### Density and volume per atom for a set of crystals that contain molybdenum

Here are 7 crystals that contain molybdenum with their density and volume per atom. None of these numbers were measured. They come from LDA calculations run in VASP. The mean atomic mass is simply worked out from the chemical formula, not from the calculations.

| crystal | structure | density (g/cm³) | mean atomic mass (u) | volume per atom (Å³) |
|---|---|---|---|---|
| OsMo | WC type | 16.51 | 143.09 | 14.39 |
| Mo2C | CdI2 type | 9.30 | 67.97 | 12.13 |
| Mo3Si | Pm-3n | 9.25 | 78.98 | 14.18 |
| MoSb | rock salt | 9.07 | 108.86 | 19.93 |
| ZrMo2 | cubic Laves | 8.95 | 94.37 | 17.52 |
| MoTe2 | Pmn2_1 | 8.09 | 117.05 | 24.03 |
| Al2Mo3C | P4_132 | 7.52 | 58.97 | 13.02 |

The volume per atom ranges from 12.13 Å³ for Mo2C up to 24.03 Å³ for MoTe2. Sort the crystals by volume per atom, and the mean atomic mass mostly climbs along with it. The tendency does not hold for MoSb and OsMo. With 19.93 Å³ against 14.39 Å³, MoSb has the larger volume per atom, but with 108.86 u against 143.09 u, its mean atomic mass is lower.